For 6 crystals of space group R-3m we ran optB88-vdW calculations in CP2K 2026.2. The table shows the resulting density of states near the Fermi level and mean nearest-neighbour distance. Unlike the other columns, the mean atomic mass is taken from the formula and not from the calculations.

```
crystal	DOS within 0.2 eV of the Fermi level (states/eV per atom)	mean nearest-neighbour distance (Å)	mean atomic mass (u)
HgPbTe2	0.370	3.1794	165.7
Ag	0.283	2.9534	107.9
TaNbC2	0.340	2.2296	74.5
ZrHfC2	0.145	2.3342	73.4
NbInS4	0.449	2.5848	56.0
ZrMoC2	0.331	2.2401	52.8
```

Sorting by density of states near the Fermi level does not bring any clear order into mean nearest-neighbour distance for this set. Crystals that contain carbon (3 of them) have a mean density of states near the Fermi level of 0.272 states/eV per atom, whereas the other crystals average 0.367 states/eV per atom. Among these crystals, NbInS4 has the highest density of states near the Fermi level (0.449 states/eV per atom) and ZrHfC2 the lowest (0.145 states/eV per atom).